Calculated outward shift of the neighbours and maximum shift of a host atom of point defects in crystals that contain tellurium

I calculated the outward shift of the neighbours and maximum shift of a host atom of 7 point defects in crystals that contain tellurium with Stillinger-Weber, using LAMMPS, and the values are collected below.

```json
[
  {"crystal": "Zn6TeSeS4", "crystal structure": "P3m1", "defect": "S vacancy (site 1 of 4), cell of 35 atoms", "mean outward shift of neighbours (Å)": 0.072, "max. shift of a host atom (Å)": 0.1},
  {"crystal": "Zn7HgTe2S6", "crystal structure": "P3m1", "defect": "Te-on-S antisite (site 2 of 6), cell of 48 atoms", "mean outward shift of neighbours (Å)": 0.198, "max. shift of a host atom (Å)": 0.2},
  {"crystal": "Cd6TeSe2S3", "crystal structure": "Cm", "defect": "Cd vacancy (site 6 of 6), cell of 35 atoms", "mean outward shift of neighbours (Å)": 0.041, "max. shift of a host atom (Å)": 0.1},
  {"crystal": "Cd4Te3Se", "crystal structure": "R3m", "defect": "Cd vacancy (site 1 of 2), −3% biaxial strain in the (111) plane, cell of 31 atoms", "mean outward shift of neighbours (Å)": -0.289, "max. shift of a host atom (Å)": 0.5},
  {"crystal": "Zn2TeSe", "crystal structure": "R3m", "defect": "Zn vacancy (next to 3 Se and 1 Te), cell of 27 atoms", "mean outward shift of neighbours (Å)": 0.084, "max. shift of a host atom (Å)": 0.1},
  {"crystal": "Cd3TeSeS", "crystal structure": "P3m1", "defect": "Te-on-S antisite, −1.5% biaxial strain in the (0001) plane, cell of 24 atoms", "mean outward shift of neighbours (Å)": 0.159, "max. shift of a host atom (Å)": 0.2},
  {"crystal": "Hg3Te2Se", "crystal structure": "P3m1", "defect": "Hg-on-Te antisite (site 2 of 2), cell of 24 atoms", "mean outward shift of neighbours (Å)": 0.211, "max. shift of a host atom (Å)": 0.4}
]
```

The maximum shift of a host atom and the outward shift of the neighbours do not appear to be related in any clear way here. Split by whether they contain cadmium, the crystals give mean outward shifts of the neighbours of -0.030 Å (the 3 that do) and 0.141 Å (the rest). The largest outward shift of the neighbours I found is that of the Hg-on-Te antisite in Hg3Te2Se (0.211 Å). The smallest outward shift of the neighbours is that of the Cd vacancy in Cd4Te3Se (-0.289 Å).